Computed densities of states near the Fermi level of crystals that contain phosphorus

I ran PBE+D3(BJ) calculations in CP2K for 9 crystals that contain phosphorus, and the table gives their densities of states near the Fermi level. I did not calculate the mean atomic mass. It comes directly from the chemical formula.

| crystal | structure | DOS within 0.2 eV of the Fermi level (states/eV per atom) | mean atomic mass (u) |
|---|---|---|---|
| InP | WC type | 0.504 | 72.90 |
| Hg6AsP | P-6m2 | 0.466 | 163.68 |
| AuSbPBr | P3m1 | 0.383 | 107.40 |
| AuSbPCl | P3m1 | 0.372 | 96.29 |
| GaP | NiAs type | 0.362 | 50.35 |
| Bi2Sb2P3I3 | Cm | 0.356 | 113.51 |
| AuSbPF | P3m1 | 0.314 | 92.18 |
| Hg2PF | R3m | 0.214 | 112.79 |
| Ga4SbPN2 | I-42m | 0.206 | 57.45 |

There is no clear trend linking the mean atomic mass to the density of states near the Fermi level in these results. At the top of the density of states near the Fermi level range is InP with 0.504 states/eV per atom, and at the bottom is Ga4SbPN2 with 0.206 states/eV per atom. For Bi2Sb2P3I3 the density of states near the Fermi level is 0.356 states/eV per atom and for Hg2PF it is 0.214 states/eV per atom, a clear difference, even though their mean atomic mass values, 113.51 u and 112.79 u, are nearly the same.